Using SIESTA 5.4.2 and vdW-DF-cx, I worked out the densities of states near the Fermi level of 13 crystals of three elements. The results are gathered in the table. The structures themselves come from an earlier relaxation with r2SCAN. Unlike the other values, the mean atomic mass comes straight from the chemical formula.

```
crystal,structure,DOS within 0.2 eV of the Fermi level (states/eV per atom),mean atomic mass (u)
NbWSi4,Cmmm,0.256,64.85
Hf4CN2,I4/mmm,0.458,107.71
Ta2SiGe,Immm,0.467,115.65
Ta3NbO5,Cm,0.321,79.53
YCuO3,cubic perovskite,0.203,40.09
Sc3AlCu2,P4/mmm,0.660,48.16
Mo2SiC,R-3m,0.765,58.00
NiPtSi2,Pmc2_1,0.255,77.49
RuWN,P4/nmm,0.708,99.64
PdSiGe,P4/nmm,0.564,69.05
Ti5Al2C3,R-3m,0.339,32.93
WMoN2,P6_3/mmc,0.342,76.95
Ti4NbN5,I4/m,0.374,35.44
```

Of all the crystals in the table, Mo2SiC has the highest density of states near the Fermi level, 0.765 states/eV per atom. The lowest density of states near the Fermi level, 0.203 states/eV per atom, belongs to YCuO3. Here the density of states near the Fermi level and the mean atomic mass appear to go their own ways. Nearly equal densities of states near the Fermi level need not mean similar mean atomic masses. Ti5Al2C3 has 0.339 states/eV per atom and 32.93 u, WMoN2 has 0.342 states/eV per atom and 76.95 u. Splitting the table in two, I get a mean density of states near the Fermi level of 0.317 states/eV per atom for the 3 crystals that contain niobium and of 0.476 states/eV per atom for the rest.